Listed below are 11 crystals of space group R-3m together with their longitudinal speed of sound, transverse speed of sound and formation energy. Each value comes from a calculation with PET-OMat-S in UPET 0.3.1.

| crystal | longitudinal speed of sound (km/s) | transverse speed of sound (km/s) | formation energy (eV/atom) |
|---|---|---|---|
| Ni3Pd | 5.53 | 2.87 | 0.064 |
| K4SnP2 | 3.29 | 1.87 | -0.171 |
| GeSn4Te5 | 3.32 | 1.87 | -0.250 |
| Y4InN5 | 6.73 | 3.93 | -1.386 |
| Zr2VZn3 | 4.60 | 2.35 | -0.163 |
| AlFe2Sn | 5.62 | 3.10 | 0.003 |
| Co3Ru2Si10 | 6.47 | 3.07 | -0.376 |
| NaInS2 | 4.62 | 2.65 | -0.879 |
| FePd | 4.98 | 2.53 | -0.002 |
| LuTlSe2 | 3.04 | 1.74 | -1.362 |
| AlPt | 4.17 | 1.72 | -0.768 |

In this table, the formation energy and the transverse speed of sound show no clear relation to each other. The formation energy of Y4InN5 (-1.386 eV/atom) is close to that of LuTlSe2 (-1.362 eV/atom), but the transverse speed of sound is clearly different, at 3.93 km/s against 1.74 km/s.